## Calculated formation energy and band gap for crystals that contain oxygen

Each row is one of 8 crystals that contain oxygen. The columns hold the formation energy and band gap. We calculated them in GPAW with PBE.

| crystal | formation energy (eV/atom) | band gap (eV) |
|---|---|---|
| SrZrO3 (I4/mcm) | −3.2957 | 3.644 |
| Sr2TiTaO6 (P4/mmm) | −3.0223 | 0.000 |
| BaCaV2O6 (P4/mmm) | −2.6368 | 0.000 |
| Sc2TiBiO6 (R32) | −2.5717 | 0.000 |
| BaTiSnPbO6 (Pm) | −2.2148 | 2.129 |
| BaSrCuO3 (C2/m) | −1.9742 | 0.000 |
| Mg2As2O7 (C2/m) | −1.7942 | 3.051 |
| Zn5CdO6 (P3m1) | −1.3260 | 0.224 |

The formation energy and the band gap do not follow each other in any clear way in this set. The mean formation energy is −2.7641 eV/atom for the 3 crystals that contain strontium. It is −2.1087 eV/atom for all the others.